# Single layers: ionisation energy and minimum direct gap

Here are 11 single layers, and for each one we've got the ionisation energy and minimum direct gap, computed with LDA using VASP 6.6.1. The atomic positions and cells were relaxed with PBE+D3(BJ) first.

<table>
<tr><th>crystal</th><th>ionisation energy (eV)</th><th>minimum direct gap (eV)</th></tr>
<tr><td>PdPtS4</td><td>6.516</td><td>1.21</td></tr>
<tr><td>P</td><td>5.087</td><td>0.65</td></tr>
<tr><td>As2Te3</td><td>4.975</td><td>0.80</td></tr>
<tr><td>Hf3TeS5</td><td>5.952</td><td>1.26</td></tr>
<tr><td>SiGeP2</td><td>5.843</td><td>1.69</td></tr>
<tr><td>ScSbTe3</td><td>5.441</td><td>0.80</td></tr>
<tr><td>Sb2Te3</td><td>5.040</td><td>0.78</td></tr>
<tr><td>ZnGeBr6</td><td>7.107</td><td>1.35</td></tr>
<tr><td>GaTe</td><td>5.549</td><td>1.81</td></tr>
<tr><td>ZrHf2Se6</td><td>5.690</td><td>1.19</td></tr>
<tr><td>LiPH2O2</td><td>6.372</td><td>5.21</td></tr>
</table>

Of all the crystals listed, ZnGeBr6 comes out with the highest ionisation energy, 7.107 eV, while As2Te3 has the lowest, 4.975 eV. In most cases, a crystal with a larger minimum direct gap also has a higher ionisation energy.

It doesn't hold for GaTe compared with PdPtS4. Its minimum direct gap is larger (1.81 eV against 1.21 eV), yet its ionisation energy, at 5.549 eV, is lower than that of PdPtS4, at 6.516 eV. Compare As2Te3 with P as well: As2Te3 has a larger minimum direct gap, 0.80 eV against 0.65 eV, and still its ionisation energy of 4.975 eV is lower than the 5.087 eV we get for P.